**Formation energy and density for a set of crystals that contain magnesium**

Below are formation energy and density for 9 crystals that contain magnesium, as obtained from calculations with PET-OMAD-S in UPET.

\begin{tabular}{lrr}
\hline
crystal & formation energy (eV/atom) & density (g/cm³) \\
\hline
Mg2AgAu (Heusler) & -0.4355 & 8.45 \\
MgIn3 (Cu3Au type) & -0.0640 & 6.42 \\
Mg4Ag4Sb3As (P-43m) & -0.2353 & 6.12 \\
MgZn2N2 (P-3m1) & -0.2885 & 5.64 \\
Mg2HfB6 (R-3m) & -0.3975 & 5.62 \\
Mg4AgAs3 (P-6m2) & -0.2145 & 4.08 \\
Mg2Be9Ga (P-62m) & 0.3292 & 2.52 \\
SrMg2 (I4/mmm) & -0.0276 & 2.45 \\
Ca3MgC8 (Immm) & 0.2425 & 2.11 \\
\hline
\end{tabular}

Of all entries, Mg2AgAu shows the highest density (8.45 g/cm³) and Ca3MgC8 the lowest (2.11 g/cm³). Where the density is higher, the formation energy is usually lower. The tendency does not hold for MgIn3 compared with Mg2HfB6. With density values of 6.42 g/cm³ and 5.62 g/cm³, their formation energies are -0.0640 eV/atom and -0.3975 eV/atom, so the formation energy of MgIn3 is higher. The mean density is 6.22 g/cm³ among the 3 crystals that contain silver and 4.13 g/cm³ among the rest.